Table of maximum atomic spin moment and density of states near the Fermi level for point defects in crystals that contain chromium

Unnamed-code calculations with LDA supplied the maximum atomic spin moment and density of states near the Fermi level of the 7 point defects in crystals that contain chromium tabulated below.

| crystal | crystal structure | defect | max. spin moment of an atom (μB) | DOS within 0.4 eV of the Fermi level (states/eV per atom) |
|---|---|---|---|---|
| Cr2Te3 | R-3 | Cr vacancy (8-fold site), cell of 29 atoms | 2.52 | 0.569 |
| Ta3CrSe8 | – | Cl-doped, sheet, cell of 36 atoms | 1.64 | 0.338 |
| Mn2CrGaN | Pmm2 | 25% Ti | 0.87 | 0.989 |
| TaCr3CN3 | P3m1 | P-doped, cell of 32 atoms | 0.00 | 0.481 |
| Cr2CuSe4 | spinel | Co-doped, cell of 28 atoms | 2.49 | 0.395 |
| Cr5Te8 | C2/m | Ti-doped, cell of 26 atoms | 2.61 | 0.536 |
| CrW2MoN4 | P-3m1 | V-doped, cell of 32 atoms | 0.00 | 0.450 |

Sorting the table by maximum atomic spin moment does not bring the densities of states near the Fermi level into any clear order. Between Cl-doped Ta3CrSe8, at 0.338 states/eV per atom, and Mn2CrGaN with 25% Ti, at 0.989 states/eV per atom, lie all other densities of states near the Fermi level of the table.